Every value in the table below is a calculated one: Quantum ESPRESSO was used with RPBE to obtain the ionisation energy, minimum direct gap and electron affinity of 7 films with (110) faces. The structures themselves come from an earlier relaxation with PBEsol, not from the method used for the properties.

```
crystal	crystal structure	film	ionisation energy (eV)	minimum direct gap (eV)	electron affinity (eV)
YVO4(110)	I4_1/amd	10.1 Å	7.4	2.81	4.600
CdSe(110)	zinc blende	17.2 Å	5.6	1.17	4.394
TiO2(110)	I4_1/amd	6.7 Å	6.4	2.29	4.088
ZnS(110)	zinc blende	17.1 Å	6.0	2.52	3.443
ScCoTe(110)	half-Heusler	8.4 Å	3.4	0.16	3.241
NaBS2(110)	P2_1/c	8.5 Å	5.0	2.10	2.914
C(110)	diamond	5.0 Å, H-capped	3.4	2.25	1.193
```

The minimum direct gap is largest for YVO4(110) (2.81 eV) and smallest for ScCoTe(110) (0.16 eV). If you sort the table by minimum direct gap, you will find that a larger minimum direct gap generally means a higher ionisation energy. Look at C(110) and CdSe(110) to see that the rule is not strict: C(110) has a larger minimum direct gap (2.25 eV against 1.17 eV), but a lower ionisation energy (3.4 eV against 5.6 eV). Although the minimum direct gap is almost equal for TiO2(110) (2.29 eV) and C(110) (2.25 eV), their ionisation energy differs clearly, 6.4 eV against 3.4 eV.